We ran LDA+U calculations in the unnamed plane-wave code on 7 crystals that contain lead, and what you see in the table are the resulting band gap and volume per atom. The mean atomic mass isn't something we calculated. It follows directly from the formula.

```
crystal        structure  band gap (eV)  mean atomic mass (u)  volume per atom (Å³)
SrHfTiPbO6          Pmmm          2.603                 61.72                 12.60
HfTiPb2O6         P4/mmm          2.276                 73.68                 12.70
HfTiPb2O6           P4mm          2.059                 73.68                 12.89
ZrHfTi2Pb4O12       I4mm          2.078                 69.31                 12.96
ZrTiPb2O6           P4mm          2.098                 64.95                 13.03
Ba2TiPbO6           Amm2          0.739                 62.57                 13.90
KPb2BiO6           I-42m          1.040                 75.85                 14.24
```

There's a tendency here in the other direction. Where the band gap is larger, the volume per atom is usually smaller. If you compare ZrTiPb2O6 with HfTiPb2O6 (P4mm), it goes against the trend. ZrTiPb2O6 has the larger band gap (2.098 eV against 2.059 eV), and still its volume per atom (13.03 Å³) is larger than that of HfTiPb2O6 (P4mm) (12.89 Å³). For the band gap, the 4 crystals that contain hafnium give a mean of 2.254 eV, and all the others a mean of 1.292 eV.

Calculations of this kind do not show whether all of these crystals can be made, and some of them exist only on paper.